### Table of distance to the site's neighbours and change in volume per atom for point defects in crystals that contain silicon

The distance to the site's neighbours and change in volume per atom shown here for 14 point defects in crystals that contain silicon come from PET-OMat-S calculations run in UPET 0.3.1.

| crystal | crystal structure | defect | mean distance to neighbours (Å) | change in volume (%) |
|---|---|---|---|---|
| SiO2 | P3_121 | 11.1% Sb | 1.986 | 6.74 |
| Si3C | R3m | 25% B | 2.029 | 1.28 |
| ZnSiO3 | R32 | Sb-doped, cell of 40 atoms | 2.110 | 4.04 |
| HfSi2SnO8 | I-4m2 | Sc-doped, cell of 48 atoms | 2.240 | 0.37 |
| Mn3Si | Fm-3m | 8.33% Co | 2.435 | 0.08 |
| SiGe4 | I-4m2 | 6.25% Al | 2.475 | 0.56 |
| Ni4Si3Ge | Pm | Mn-doped, cell of 32 atoms | 2.516 | 0.24 |
| Pd2Si | P-62m | 11.1% Al | 2.538 | 0.58 |
| NiRuSi2 | P2_1 | 12.5% Fe | 2.599 | -1.17 |
| RuSi | CsCl type | 3.12% Pd | 2.599 | 0.44 |
| SiGe | P-3m1 | Sb-doped, cell of 32 atoms | 2.610 | 2.00 |
| W2Si3Ge | I4_1md | As-doped, cell of 24 atoms | 2.698 | 0.97 |
| ZrTiPt2Si4 | Pm | 25% Au | 2.722 | 1.77 |
| Zr4Co7Si6 | Im-3m | 16.7% Sn | 2.762 | 3.88 |

Among these, SiO2 with 11.1% Sb has the largest change in volume per atom (6.74 %) and NiRuSi2 with 12.5% Fe has the smallest change in volume per atom (-1.17 %). The distance to the site's neighbours doesn't follow the change in volume per atom in any obvious pattern across this table. For the 3 crystals that contain oxygen, the mean change in volume per atom comes to 3.72 %. The remaining crystals average 0.97 %.